The table contains 7 crystals that contain oxygen together with their density of states near the Fermi level, degree of spin polarisation near the Fermi level and mean nearest-neighbour distance, which were calculated with PBEsol in VASP.

| crystal | structure | DOS within 0.2 eV of the Fermi level (states/eV per atom) | degree of spin polarisation (%) | mean nearest-neighbour distance (Å) |
|---|---|---|---|---|
| NaFeO2 | R-3m | 0.7 | 11.98 | 2.126 |
| AlFe2BiO6 | R3 | 0.5 | 100.00 | 1.945 |
| ScFe2BiO6 | R3 | 0.5 | 100.00 | 1.983 |
| NbVO4 | Cmmm | 0.6 | 82.33 | 1.972 |
| MoO2 | rutile | 0.5 | 28.94 | 1.992 |
| V2O3 | R-3c | 0.9 | 11.31 | 1.949 |
| VO2 | P4_2/mnm | 0.5 | 87.14 | 1.907 |

Crystals with a higher degree of spin polarisation near the Fermi level tended to have a lower density of states near the Fermi level. An exception to this was NbVO4: its degree of spin polarisation near the Fermi level (82.33 %) was higher than that of MoO2 (28.94 %), but its density of states near the Fermi level (0.6 states/eV per atom) was higher than that of MoO2 (0.5 states/eV per atom).